**On the substitution energy and distance to the site's neighbours of point defects in crystals that contain sulfur**

The following table holds calculated substitution energy and distance to the site's neighbours for 14 point defects in crystals that contain sulfur. The calculations used SevenNet-l3i5 and were run in SevenNet 0.13.0.

\begin{tabular}{lrrrr}
\hline
crystal & crystal structure & defect & substitution energy (eV) & mean distance to neighbours (Å) \\
\hline
GeSeS & – & I-doped, sheet, cell of 36 atoms & -0.38 & 3.128 \\
TaSn2Se3S3 & – & I-doped, sheet, cell of 27 atoms & 0.04 & 3.097 \\
SnPbTeS & R3m & As-doped, cell of 28 atoms & 0.54 & 3.060 \\
Cd3TeS2 & Cmc2\_1 & I-doped, cell of 36 atoms & -0.29 & 3.032 \\
Hf3TeS5 & – & Sb-doped, sheet, cell of 36 atoms & 1.56 & 2.939 \\
ZnGeCS & I2\_12\_12\_1 & I-doped, cell of 32 atoms & 1.51 & 2.686 \\
Cd2SeS & P3m1 & Hg-doped, −2.4\% biaxial strain in the (0001) plane, cell of 36 atoms & 0.93 & 2.645 \\
Zn6SeS5 & P3m1 & Cd-doped, cell of 36 atoms & 0.42 & 2.535 \\
MnS & R-3m & Fe-doped, cell of 28 atoms & 1.13 & 2.512 \\
CdS & Imm2 & Mn-doped, −1\% biaxial strain in the (110) plane, cell of 32 atoms & -0.02 & 2.420 \\
Zn2CdSeS2 & P3m1 & Al-doped, cell of 24 atoms & -1.08 & 2.384 \\
Zn3Al2S6 & R3 & Ga-doped, cell of 33 atoms & 0.59 & 2.337 \\
Zn4SO3 & P-43m & F-doped, cell of 32 atoms & -0.92 & 2.313 \\
Ag2GeS3 & Cmc2\_1 & B-doped, cell of 36 atoms & 0.57 & 1.975 \\
\hline
\end{tabular}

In this table, the distance to the site's neighbours and the substitution energy are not related in any clear way. The defects are neutral, and their energies refer to atoms exchanged with the pure elements.